This table holds calculated formation energy, density and mean nearest-neighbour distance for 14 crystals of space group Cmcm. The method is PBEsol, and the program is the unnamed code.

| crystal | formation energy (eV/atom) | density (g/cm³) | mean nearest-neighbour distance (Å) |
|---|---|---|---|
| Th3Tl5 | -0.22 | 13.0 | 3.14 |
| ThRh | -0.90 | 12.4 | 2.85 |
| Ta2WSi3 | 0.12 | 10.9 | 2.49 |
| Th3Cd5 | -0.09 | 10.1 | 3.02 |
| Th3In5 | -0.39 | 9.8 | 3.07 |
| Ti2W | 0.11 | 9.6 | 2.57 |
| ThGa4Co | -0.53 | 9.1 | 2.54 |
| YbSi | -0.71 | 7.9 | 2.68 |
| ThCdSe3 | -1.24 | 7.7 | 2.80 |
| ThMnSe3 | -1.17 | 7.7 | 2.67 |
| Sn2PbSeS2 | -0.48 | 6.5 | 2.88 |
| AlNi | -0.45 | 5.8 | 2.37 |
| BaSr2O3 | -2.67 | 5.7 | 2.54 |
| Ti3O5 | -3.03 | 4.1 | 1.92 |

Crystals with a higher formation energy mostly have a higher density too. Compare Ti2W and ThRh. The formation energy of Ti2W is higher, 0.11 eV/atom against -0.90 eV/atom, but its density is lower: 9.6 g/cm³ against 12.4 g/cm³. Another pair that does not fit is AlNi and YbSi. With -0.45 eV/atom against -0.71 eV/atom, AlNi has the higher formation energy. Its density, however, is lower: 5.8 g/cm³ for AlNi against 7.9 g/cm³ for YbSi. The formation energy ranges from -3.03 eV/atom for Ti3O5 up to 0.12 eV/atom for Ta2WSi3.